The data cover 14 films with (100) faces. For each one the table gives the surface energy, work function and density of states near the Fermi level. We calculated them with PBEsol, using Quantum ESPRESSO 7.5.

```
crystal       crystal structure    film  surface energy (J/m²)  work function (eV)  DOS within 0.2 eV of the Fermi level (states/eV per atom)
ZnAlPd4(100)             Pmn2_1   6.1 Å                  1.772                 4.7                                                        0.4
TaMoN(100)               P4/nmm   7.7 Å                  3.516                 4.0                                                        0.7
NbWSi4(100)                Cmmm   4.6 Å                  2.285                 4.3                                                        0.6
NiGe(100)                  Pnma  10.6 Å                  2.022                 4.7                                                        0.5
TiNb(100)                  Cmmm   6.4 Å                  2.209                 3.6                                                        1.4
YPt(100)                   Pnma  10.4 Å                  1.476                 2.6                                                        0.7
WO2(100)                 rutile  12.4 Å                  1.817                 5.9                                                        0.3
Cu3Se2(100)             P-42_1m  12.5 Å                  1.157                 5.5                                                        0.7
CaSi(100)                  Cmcm   6.7 Å                  1.139                 3.5                                                        0.8
TaMo(100)                  Cmmm   8.0 Å                  3.494                 4.0                                                        1.1
TaNb(100)                  Cmmm   9.8 Å                  2.665                 3.7                                                        0.9
CoPdSi2(100)               P2_1   4.6 Å                  1.209                 4.8                                                        0.5
Zr2Pd(100)               I4/mmm   6.6 Å                  2.080                 3.5                                                        1.0
ZrCuSiP(100)             P4/nmm   5.3 Å                  2.105                 4.7                                                        0.6
```

In most cases, the density of states near the Fermi level is lower where the work function is larger. This is a tendency, not a rule. One exception is TaMo(100). It has a larger work function than YPt(100) (4.0 eV against 2.6 eV), but its density of states near the Fermi level is higher (1.1 states/eV per atom against 0.7 states/eV per atom). Of the crystals listed, 3 contain niobium. On average their density of states near the Fermi level is 1.0 states/eV per atom. The other crystals average 0.7 states/eV per atom. The density of states near the Fermi level is highest for TiNb(100) and lowest for WO2(100). The values are 1.4 states/eV per atom and 0.3 states/eV per atom.